The following 10 crystals that contain tin were calculated with PBE+D3 in GPAW, and the table reports their band gaps. Structural relaxation was carried out beforehand with PBEsol, and the resulting structures were used without further change. The mean atomic mass is not a calculated result but follows directly from the chemical formula.

\begin{tabular}{lrrr}
\hline
crystal & structure & mean atomic mass (u) & band gap (eV) \\
\hline
In5Sn & C2/m & 115.47 & 0.000 \\
SiGeSnSe6 & P2 & 77.03 & 0.373 \\
CdCu2SnTe4 & I-42m & 108.58 & 0.000 \\
SiGeSnS6 & P2 & 45.75 & 1.107 \\
CeAgSn & P6\_3mc & 122.23 & 0.000 \\
CdSnO3 & R32 & 55.82 & 0.555 \\
SnGeSiC & P3m1 & 57.86 & 0.000 \\
Sn3N4 & P31c & 58.88 & 0.336 \\
In2AuSn2 & I4mm & 132.81 & 0.000 \\
SiGeSn2O8 & C2 & 38.84 & 2.721 \\
\hline
\end{tabular}

Splitting the table by whether the crystals contain germanium gives mean band gaps of 1.050 eV for those 4 and 0.149 eV for the rest. In general, the mean atomic mass falls as the band gap rises, though not in every case. SiGeSnSe6 and SnGeSiC run counter to this tendency. SiGeSnSe6 has the larger band gap of the two, 0.373 eV against 0.000 eV, but a higher mean atomic mass, 77.03 u against 57.86 u. The band gaps obtained with PBE+D3 are, as a rule, smaller than measured band gaps. Calculations of this kind do not show whether all of these crystals can be made, and some of them exist only on paper.